Calculation setup: HSE06, code unnamed. The table gives mean nearest-neighbour distance, density and minimum direct gap for 11 crystals that contain tin. Unlike the other columns, mean atomic mass follows from the formula and was not calculated.

| crystal | structure | mean nearest-neighbour distance (Å) | mean atomic mass (u) | density (g/cm³) | minimum direct gap (eV) |
|---|---|---|---|---|---|
| CaSnF6 | Fm-3m | 2.00 | 34.10 | 3.0 | 8.098 |
| Zn2GeSnO6 | R3 | 1.94 | 41.81 | 6.5 | 3.929 |
| SnO2 | rutile | 2.06 | 50.24 | 6.9 | 2.927 |
| HfSnO4 | I4_1md | 2.07 | 60.20 | 8.1 | 4.107 |
| Be2GeSnAs4 | I-4 | 2.32 | 63.63 | 5.1 | 1.604 |
| Mg2GeSnSe6 | R3 | 2.59 | 71.38 | 5.1 | 0.878 |
| SiSn | P6_3mc | 2.60 | 73.40 | 4.5 | 0.935 |
| Zn2GeSnAs4 | I-4 | 2.48 | 77.72 | 5.3 | 0.826 |
| Cu2ZnSnSe4 | I-42m | 2.46 | 78.38 | 5.6 | 0.710 |
| SnTe | R3m | 3.06 | 123.16 | 6.2 | 0.514 |
| Sn5PbTe6 | C2/m | 3.17 | 130.53 | 6.7 | 0.384 |

Mean atomic mass tends to follow mean nearest-neighbour distance: the entries with a larger mean nearest-neighbour distance mostly show a higher mean atomic mass. The tendency breaks for Mg2GeSnSe6 and Cu2ZnSnSe4. Although the mean nearest-neighbour distance of Mg2GeSnSe6 (2.59 Å) is larger than that of Cu2ZnSnSe4 (2.46 Å), the mean atomic mass of Mg2GeSnSe6 (71.38 u) is lower than that of Cu2ZnSnSe4 (78.38 u). The largest mean nearest-neighbour distance in the table belongs to Sn5PbTe6 (3.17 Å), the smallest to Zn2GeSnO6 (1.94 Å).